Recorded below are the electron affinity and minimum direct gap of 8 films with (110) faces. Every value was calculated with HSE06@PBE using GPAW 26.7.0. No relaxation was performed at this stage. The structures had already been relaxed with PBEsol.

```
crystal       crystal structure                     film  electron affinity (eV)  minimum direct gap (eV)
SrTe(110)             rock salt                    9.4 Å                     2.2                     2.57
CsTlICl(110)               P4mm                   13.7 Å                     1.7                     3.56
PbTe(110)             rock salt                    4.6 Å                     3.3                     1.67
HfGeTe4(110)             Cmc2_1                    7.7 Å                     3.9                     1.23
CdTe(110)                     –  14 Å, Te at the surface                     3.7                     1.96
MgPbSe2(110)                  –   9 Å, Mg at the surface                     3.4                     2.33
CaSO4(110)                F-43m                   12.0 Å                     2.1                     6.55
SiO2(110)                C222_1                    8.7 Å                     2.6                     7.18
```

- Of the crystals in the table, SiO2(110) has the largest minimum direct gap, at 7.18 eV, and HfGeTe4(110) the smallest, at 1.23 eV.
- The electron affinity and the minimum direct gap broadly run against each other: crystals whose electron affinity is larger mostly have a smaller minimum direct gap.
- The tendency fails for SiO2(110) relative to CsTlICl(110): the electron affinity is larger for SiO2(110) (2.6 eV, as against 1.7 eV), whereas the minimum direct gap is larger (7.18 eV, as against 3.56 eV).